Band gap and electron affinity of films that contain phosphorus

For 11 films that contain phosphorus we compute the band gap and electron affinity with HSE06@PBE, using GPAW, and collect the results in the table below. All structures enter these calculations after a prior relaxation with PBEsol.

```
crystal          crystal structure                   film  band gap (eV)  electron affinity (eV)
Ga2InP3(010)                  Imm2                  5.9 Å           0.82                    4.95
Al2GaAs2P(100)                Imm2                  5.9 Å           0.90                    4.84
Ga3As2P(010)                  Imm2                  5.9 Å           0.90                    4.64
GaIn4P5(100)                  Imm2                  6.1 Å           1.14                    4.49
MgCd2AsP(11-20)               P3m1                  8.4 Å           0.64                    4.10
Si6P2N4O3(010)                   –  8 Å, P at the surface           2.40                    3.54
ZnGaPS(11-20)                  R3m                  7.6 Å           2.85                    3.43
LiZnPS4(100)                   I-4                 14.3 Å           3.73                    3.29
ZnP2(001)                 P4_12_12                  4.6 Å           2.25                    3.23
Mg3P2(11-20)                 P-3m1                  8.3 Å           1.62                    3.13
Sr2InPO6(110)                Fm-3m                  5.4 Å           3.49                    2.30
```

The electron affinity and the band gap largely run against each other: where the electron affinity is larger, the band gap is usually smaller. Compare ZnGaPS(11-20) with Mg3P2(11-20). The electron affinity of ZnGaPS(11-20) is larger (3.43 eV against 3.13 eV), while its band gap is larger (2.85 eV against 1.62 eV). The mean electron affinity is 4.47 eV among the 5 crystals that contain gallium and 3.26 eV among the others. Ga2InP3(010) shows the largest electron affinity in the table (4.95 eV), while Sr2InPO6(110) shows the smallest (2.30 eV). LiZnPS4(100) and ZnP2(001) have nearly the same electron affinity, 3.29 eV and 3.23 eV, yet their band gap differs clearly: 3.73 eV against 2.25 eV.